# Crystals of space group Fm-3m: volume per atom, formation energy and band gap

This table holds calculated volume per atom, formation energy and band gap for 8 crystals of space group Fm-3m. The method was rMS-RPBEl, and the program was VASP.

```
crystal    volume per atom (Å³)  formation energy (eV/atom)  band gap (eV)
Ca2ScRuO6                  12.7                      −2.251           0.27
Sr2ScRuO6                  13.2                      −2.336           0.33
Ba2TiTaO6                  13.6                      −2.890           0.00
Ba2ScRuO6                  13.9                      −2.348           0.38
Ba2BiPO6                   13.9                      −1.961           2.60
Ba2HfTaO6                  14.3                      −2.955           0.00
Ba2ZrTaO6                  14.5                      −2.941           0.00
Ba2BiAsO6                  15.0                      −1.796           1.41
```

No clear link between formation energy and volume per atom appears here. The volume per atom rises at every step of Ca2ScRuO6 12.7 Å³, Sr2ScRuO6 13.2 Å³, Ba2ScRuO6 13.9 Å³, where a single element is replaced by the next one down its group.

Not all of these crystals are necessarily possible to make, which these calculations cannot show, and some exist only on paper.